Listed below are 13 films with (110) faces that contain cobalt together with their density of states near the Fermi level and maximum atomic spin moment, as calculated in GPAW 26.7.0 at the PBE level. We take the structures as relaxed with PBEsol, a separate method from the one behind the tabulated values.

```
crystal          crystal structure                     film  DOS within 0.2 eV of the Fermi level (states/eV per atom)  max. spin moment of an atom (μB)
MnCo2Ge(110)               Heusler                    6.0 Å                                                      0.866                               3.3
Fe3Co5Pt2(110)                   –  10 Å, Pt at the surface                                                      0.908                               2.7
FeCo(110)                CsCl type                    5.9 Å                                                      0.782                               2.8
MnCo(110)                CsCl type                    9.9 Å                                                      1.117                               3.1
Co2AgIr(110)                  Pmmm                    8.5 Å                                                      1.254                               1.7
FeCo3(110)                    Pmmm                    6.0 Å                                                      0.946                               2.6
Co3Ni2Si10(110)                  –  10 Å, Ni at the surface                                                      0.452                               0.3
CoPt(110)                   P4/mmm                    9.4 Å                                                      1.322                               2.0
MnAlGaCo(110)                    –   8 Å, Ga at the surface                                                      0.777                               3.0
Co5Ir2(110)                      –   9 Å, Ir at the surface                                                      1.330                               1.7
Al2CoAg(110)                     –   8 Å, Al at the surface                                                      0.484                               0.0
FeCo2Pt(110)                  Pmmm                    8.4 Å                                                      0.944                               2.7
Co(110)                        fcc                    8.6 Å                                                      1.100                               1.9
```

Of the crystals listed, MnCo2Ge(110) has the largest maximum atomic spin moment (3.3 μB) and Al2CoAg(110) the smallest (0.0 μB). The density of states near the Fermi level and the maximum atomic spin moment show no obvious connection across these crystals.